### Point defects in crystals that contain calcium: distance to the site's neighbours and change in volume per atom

PBEsol calculations in the unnamed plane-wave code give the distance to the site's neighbours and change in volume per atom of the 9 point defects in crystals that contain calcium listed here.

```
crystal      crystal structure                      defect  mean distance to neighbours (Å)  change in volume (%)
Ca3SnO                   Pm-3m  As-doped, cell of 40 atoms                           3.3607                −0.869
SrCaSb                  I4/mmm  Sn-doped, cell of 30 atoms                           3.3551                −0.045
Ca2NiH4                   Cmmm  Pb-doped, cell of 28 atoms                           2.7687                 1.240
CaSnO3                     R-3  Se-doped, cell of 40 atoms                           2.5931                 3.402
CaZnO2                    P3m1                    16.7% Cl                           2.5592                13.543
CaPbH4                  Pmn2_1  Na-doped, cell of 24 atoms                           2.5401                −2.134
CaHf2PbO6                 Imm2  Sr-doped, cell of 40 atoms                           2.5364                 0.754
CaCuP                 P6_3/mmc  Hg-doped, cell of 24 atoms                           2.4760                 3.153
CaFe2Si4O12                 C2   N-doped, cell of 38 atoms                           1.7383                −2.257
```

At 3.3607 Å, the distance to the site's neighbours of As-doped Ca3SnO is the largest in the table. At 1.7383 Å, that of N-doped CaFe2Si4O12 is the smallest. No clear link between distance to the site's neighbours and change in volume per atom appears in these data. Similar distance to the site's neighbours does not mean similar change in volume per atom: Se-doped CaSnO3 and CaZnO2 with 16.7% Cl have 2.5931 Å and 2.5592 Å, but 3.402 % and 13.543 %.